## Crystals of space group Pm, computed band gaps

Calculated values of band gaps for 7 crystals of space group Pm follow. Method: PBEsol+SOC. Program: VASP 6.6.1. Before these calculations, each structure was relaxed with PBEsol. The mean atomic mass is not a calculated result. It follows from the formula.

| crystal | band gap (eV) | mean atomic mass (u) |
|---|---|---|
| NbSi2Sn2PbC2 | 0.0 | 77.21 |
| Ga4TeSeS2 | 1.1 | 68.70 |
| FeCo3B4 | 0.0 | 34.49 |
| CsSrBr2Cl | 4.3 | 83.16 |
| In4TeSeS2 | 0.4 | 91.25 |
| Fe2Ni3Pd3 | 0.0 | 75.88 |
| Al4TeSeS2 | 1.5 | 47.33 |

Along Al4TeSeS2 1.5 eV, Ga4TeSeS2 1.1 eV, In4TeSeS2 0.4 eV, one element moves down its group and the band gap drops each time. No clear relation between the band gap and the mean atomic mass is seen in this table.